We ran PBE+D3(BJ) calculations in VASP on 13 point defects in crystals that contain indium, and the table shows the resulting change in volume per atom and distance to the site's neighbours.

```
crystal      crystal structure                      defect  change in volume (%)  mean distance to neighbours (Å)
GaInTeSe                 P-6m2   S-doped, cell of 32 atoms                 -1.55                            2.537
InSe                     P-6m2                      25% As                 -1.58                            2.630
GaIn3Te2Se2               P3m1                    16.7% Hg                 -1.50                            2.787
In2Te5                  Cmc2_1                    12.5% Sn                 -0.54                            2.988
Ga3InTe4                  P3m1                       25% P                 -8.96                            2.396
Li2AlInS4                  I-4  Ga-doped, cell of 32 atoms                 -1.65                            2.297
In2Te3                    R-3m                    16.7% Bi                  0.46                            3.187
Ga3InSe2S2                P3m1                    12.5% Br                  0.89                            2.695
GaInSe2                    R3m  Zn-doped, cell of 28 atoms                 -1.99                            2.462
GaInTe2                  P-6m2   P-doped, cell of 32 atoms                 -2.90                            2.398
GaInSeS                   P3m1                      25% Sb                  2.86                            2.764
Ga2In2Se3S                P3m1  Pd-doped, cell of 32 atoms                 -2.11                            2.474
Ga3InSe3S                 P3m1                    8.33% Hg                  0.39                            2.626
```

In2Te3 with 16.7% Bi shows the largest distance to the site's neighbours in this set, 3.187 Å, and Ga-doped Li2AlInS4 the smallest, 2.297 Å. On the whole, the change in volume per atom follows the distance to the site's neighbours: where the distance to the site's neighbours is larger, the change in volume per atom tends to be larger too. The tendency does not hold for In2Te5 with 12.5% Sn and Ga3InSe2S2 with 12.5% Br. Although the distance to the site's neighbours of In2Te5 with 12.5% Sn is larger (2.988 Å against 2.695 Å), its change in volume per atom is smaller than that of Ga3InSe2S2 with 12.5% Br (-0.54 % against 0.89 %). A similar distance to the site's neighbours does not guarantee a similar change in volume per atom, as Ga3InTe4 with 25% P and P-doped GaInTe2 show. Their distance to the site's neighbours values are 2.396 Å and 2.398 Å, but their change in volume per atom values are -8.96 % and -2.90 %.